# Crystals that contain germanium: density and volume per atom

Here we turn to 7 crystals that contain germanium. Their density and volume per atom, as calculated with PBE in VASP, are listed in the table that follows. The mean atomic mass listed in the table follows from the formula of each crystal and does not depend on the calculations.

```
crystal      structure  mean atomic mass (u)  density (g/cm³)  volume per atom (Å³)
Ni3Pt5Si7Ge         Pm                 88.79           10.219                  14.4
Pd3PtSi3Ge          Pm                 83.90            8.973                  15.5
Si4Ge3Sn3           Cm                 68.64            4.393                  25.9
Zr3GeSnC3          R3m                 62.63            5.802                  17.9
SnGeSiC          P-4m2                 57.86            5.135                  18.7
SiGe                R3                 50.36            4.247                  19.7
Hf2SiGeO8           Cm                 48.81            3.062                  26.5
```

In the table, Hf2SiGeO8 has the largest volume per atom and Ni3Pt5Si7Ge the smallest, with values of 26.5 Å³ and 14.4 Å³ respectively. On the whole, crystals with a larger volume per atom tend to have a lower density, although the trend is not without exceptions. The tendency does not hold for Si4Ge3Sn3 and SiGe. With a larger volume per atom (25.9 Å³ against 19.7 Å³), Si4Ge3Sn3 still has a higher density (4.393 g/cm³ against 4.247 g/cm³). The higher density of Si4Ge3Sn3 compared with SiGe comes entirely from its heavier atoms, with a mean atomic mass of 68.64 u against 50.36 u. This more than makes up for the larger volume per atom of Si4Ge3Sn3, as density is mean atomic mass over volume per atom.